## Crystals of space group P3m1, computed effective hole mass, minimum direct gap and effective electron mass

The table lists effective hole mass, minimum direct gap and effective electron mass for 15 crystals of space group P3m1, calculated with PBE in Quantum ESPRESSO. Geometry came from a prior PBEsol relaxation. Unlike the other columns, mean atomic mass is fixed by the formula.

```
crystal     hole mass (mₑ)  minimum direct gap (eV)  mean atomic mass (u)  electron mass (mₑ)
Zn2TeSe                0.2                      0.6                    84               0.098
Al3Sb2As               0.2                      0.4                    67               0.101
AlGaIn2N4              0.3                      0.6                    48               0.102
BeCd2Se3               0.3                      1.0                    78               0.110
Mg2Cd4SeS5             0.4                      1.0                    61               0.158
B3AsPN                 0.3                      0.3                    25               0.323
GaBP2                  0.3                      1.0                    36               0.325
Al2GaBN4               0.8                      3.6                    24               0.325
Al3AsP2                0.3                      2.4                    36               0.326
GaB3P2N2               0.4                      0.6                    24               0.348
Al2InP3                0.3                      1.9                    44               0.351
Al2CS                  0.5                      2.2                    25               0.384
Si5SnC6                0.6                      2.4                    28               0.418
KLiS2                  1.2                      1.4                    28               0.626
LuScO3                 0.8                      4.3                    54               1.029
```

Effective electron mass and minimum direct gap tend to rise together: where effective electron mass is larger, minimum direct gap is usually larger. An exception: KLiS2 has a larger effective electron mass than Al2GaBN4 (0.626 mₑ, 0.325 mₑ), while its minimum direct gap of 1.4 eV is smaller than the 3.6 eV of Al2GaBN4. Similar effective electron mass does not mean similar minimum direct gap. B3AsPN: 0.323 mₑ, 0.3 eV. Al2GaBN4: 0.325 mₑ, 3.6 eV.